Computed volume per atom and formation energy for a set of crystals that contain dysprosium

We calculated the volume per atom and formation energy of 19 crystals that contain dysprosium with PBE as implemented in VASP, and the values are collected in the table. Unlike the other columns, the mean atomic mass was derived from the chemical formula rather than from the calculations.

| crystal | structure | volume per atom (Å³) | mean atomic mass (u) | formation energy (eV/atom) |
|---|---|---|---|---|
| Dy3GaCoSe7 | P6_3 | 23.2 | 97.4 | -1.55 |
| Dy3Co2Ge3 | Cmcm | 19.1 | 102.9 | -0.72 |
| DyVB4 | Pbam | 10.0 | 42.8 | -0.71 |
| Dy2Mn12P7 | P-6 | 12.8 | 57.2 | -0.71 |
| DyEr2Al8Co3 | Immm | 17.5 | 63.5 | -0.46 |
| Dy3Ni13B2 | P6/mmm | 12.7 | 70.7 | -0.44 |
| Dy7Mn4Ga12Hg | P4/m | 20.1 | 99.8 | -0.42 |
| Dy4HoV2B6 | R-3m | 16.0 | 75.5 | -0.41 |
| LaDy3Al6Co2 | P6_3/mmc | 20.8 | 75.5 | -0.41 |
| DyMnAl3 | P4/mmm | 17.8 | 59.7 | -0.33 |
| DyZn2Fe4Si4 | I-42m | 14.8 | 57.2 | -0.31 |
| DyFe4Ge2 | P4_2/mnm | 14.2 | 75.9 | -0.30 |
| DyV4Al8 | I4/mmm | 16.6 | 44.8 | -0.26 |
| Dy4MgCo | F-43m | 25.8 | 122.2 | -0.15 |
| DyMn6Sn6 | P6/mmm | 17.8 | 92.6 | -0.12 |
| Dy3Fe6Sn2 | Im-3m | 17.8 | 96.4 | -0.12 |
| Dy2Fe17C3 | R-3m | 12.1 | 59.6 | -0.09 |
| Dy2Tl8Co | P4/mmm | 25.7 | 183.5 | -0.06 |
| DyCr6In2Sn4 | Cmmm | 19.2 | 90.7 | 0.09 |

Within this table, the mean atomic mass could not be predicted from the formation energy. Of the crystals in the table, DyCr6In2Sn4 had the highest formation energy (0.09 eV/atom) and Dy3GaCoSe7 the lowest formation energy (-1.55 eV/atom). For Dy3Co2Ge3 and DyVB4, the formation energy was almost equal, -0.72 eV/atom versus -0.71 eV/atom, while the mean atomic mass was 102.9 u for Dy3Co2Ge3 and 42.8 u for DyVB4. A mean formation energy of -0.05 eV/atom was found for the 3 crystals that contain tin, against -0.46 eV/atom for the others. PBE usually gives volumes slightly larger than measured, and so densities slightly too low.